### Lattice parameter c and net spin moment per atom across crystals of space group R-3 that contain bromine

This table lists 6 crystals of space group R-3 that contain bromine. For each one it gives the lattice parameter c and net spin moment per atom. All values were calculated with rev-vdW-DF2 in VASP.

```
crystal     c (Å)  net moment per atom (μB)
FeBr3     18.3311                       1.2
CrBr3     18.2189                       0.8
VBr3      18.2089                       0.5
Cu2ReBr6  18.3362                       0.3
NiBr3     17.6153                       0.2
TiBr3     18.5773                       0.2
```

The lattice parameter c runs from 17.6153 Å for NiBr3 up to 18.5773 Å for TiBr3. In this set of crystals, the net spin moment per atom and the lattice parameter c don't show a clear connection.